## A table of elastic constant C44, Poisson's ratio and Young's modulus for crystals of space group P3m1

Calculations with PET-OMat-S in UPET 0.3.1 supply the elastic constant C44, Poisson's ratio and Young's modulus of 13 crystals of space group P3m1, which the following table sets side by side. We take the mean atomic mass straight from each formula rather than from the calculations.

```
crystal,C44 (GPa),Poisson's ratio,mean atomic mass (u),Young's modulus (GPa)
NbCrW2N4,151,0.260,71.08,439.6
Al3GaB2N6,107,0.297,21.36,263.4
CoNiCu,63,0.313,60.39,198.6
CoNi4Cu2Pt,53,0.329,76.98,194.3
AlCuRh,50,0.322,64.48,157.1
Si5C,59,0.244,25.41,151.9
Al3SbAs2,30,0.258,58.76,85.5
MgCdSnS3,30,0.301,58.60,76.4
In6SbP5,23,0.284,80.46,67.5
TiCuAg2,26,0.389,81.79,66.4
Cd2SeS,14,0.351,83.96,43.5
Cd2HgSe2S,14,0.347,102.57,41.8
In8Sb3As4N,17,0.363,99.85,35.6
```

Split the table in two: 3 crystals contain nitrogen and average an elastic constant C44 of 92 GPa, and the remaining ones average 36 GPa. Where the elastic constant C44 is higher, the Young's modulus tends to be higher too. The trend does not hold for In8Sb3As4N and Cd2SeS. The elastic constant C44 of In8Sb3As4N (17 GPa) exceeds that of Cd2SeS (14 GPa), while the Young's modulus of In8Sb3As4N (35.6 GPa) is lower than the 43.5 GPa of Cd2SeS.